**Computed density and lattice parameter a for crystals of space group P3m1**

The density and lattice parameter a of 7 crystals of space group P3m1 fill the table below. None of these numbers is measured. The unnamed code computes them all with r2SCAN+rVV10+SOC.

| crystal | density (g/cm³) | a (Å) |
|---|---|---|
| Cd2TeSe | 5.7 | 4.46 |
| Ga3InTe4 | 5.5 | 4.13 |
| Si3Sn | 3.6 | 4.02 |
| Si3Ge | 3.2 | 3.86 |
| Ga3InSe4 | 5.2 | 3.82 |
| Ga3InS4 | 4.1 | 3.65 |
| AlWN2 | 9.0 | 2.97 |

In these crystals, the lattice parameter a does not follow the density in any clear way. The lattice parameter a ranges from 2.97 Å for AlWN2 up to 4.46 Å for Cd2TeSe. Swapping one element for its heavier neighbour in the same group raises the lattice parameter a each time: Ga3InS4 3.65 Å, Ga3InSe4 3.82 Å, Ga3InTe4 4.13 Å.